Covered here: 12 crystals of three elements, each with its transverse speed of sound, mean nearest-neighbour distance, maximum zone-centre phonon frequency without LO shift and Young's modulus as calculated by PET-MAD-S 1.6 in UPET.

```
crystal	structure	transverse speed of sound (km/s)	mean nearest-neighbour distance (Å)	max. phonon at Γ, no LO shift (cm⁻¹)	Young's modulus (GPa)
Cd6Te5S	P-4m2	1.6	2.77	233.3	36.46
NaAgAs	P6_3/mmc	1.9	2.80	233.8	58.86
Mg4Te3S	P-4m2	2.0	2.68	329.4	38.02
Zn3Te2Se	Imm2	2.2	2.53	210.1	65.96
LiIn2Rh	Heusler	2.2	2.80	339.8	103.35
Ta3Nb3Al2	Pmm2	2.4	2.64	292.9	158.21
ScTaH2	Pmmm	2.8	1.93	1564.4	169.74
LuRu3Si2	P6/mmm	3.3	2.53	440.0	260.02
Ta3NbC4	Cmmm	3.3	2.22	633.5	345.17
MgSnN2	R3m	3.6	2.04	697.3	164.46
HfTi7Si8	Pm	4.3	2.48	445.1	230.73
AlGa5N6	Cm	4.5	1.93	744.1	283.72
```

At 4.5 km/s, the transverse speed of sound of AlGa5N6 is the highest listed. Cd6Te5S sits at the other end with 1.6 km/s. Crystals with a higher Young's modulus mostly have a higher transverse speed of sound as well, though not without exceptions.

Ta3NbC4 and HfTi7Si8 run against this tendency: Ta3NbC4 has the higher Young's modulus of the two (345.17 GPa against 230.73 GPa), yet its transverse speed of sound is lower (3.3 km/s against 4.3 km/s). Splitting the table, the 3 crystals that contain tellurium average 1.9 km/s in transverse speed of sound, while the others average 3.1 km/s.